**Computed transverse speed of sound and bulk modulus of selected crystals of space group Imm2 that contain oxygen**

The table below gives the transverse speed of sound and bulk modulus of 7 crystals of space group Imm2 that contain oxygen, all calculated with MACE-MPA-0 in MACE 0.3.16.

```
crystal,transverse speed of sound (km/s),bulk modulus (GPa)
Si2GeSnO8,4.87,229.8
ZrHfTiSiO8,4.01,196.4
TaNbCr2O8,3.73,207.7
HfTi2NbO8,3.56,166.7
MgZn4O5,2.95,127.0
Zn6CuO7,2.49,124.5
In4AgAu3O8,2.04,105.2
```

Of the crystals listed, Si2GeSnO8 has the highest bulk modulus, at 229.8 GPa, and In4AgAu3O8 the lowest, at 105.2 GPa. A higher transverse speed of sound generally goes with a higher bulk modulus in this table, with some exceptions. One exception is ZrHfTiSiO8: its transverse speed of sound of 4.01 km/s is higher than the 3.73 km/s of TaNbCr2O8, but its bulk modulus, 196.4 GPa, is lower than that of TaNbCr2O8, 207.7 GPa.

It should be borne in mind that calculations of this sort cannot establish whether all of these crystals can be made. Some exist only on paper.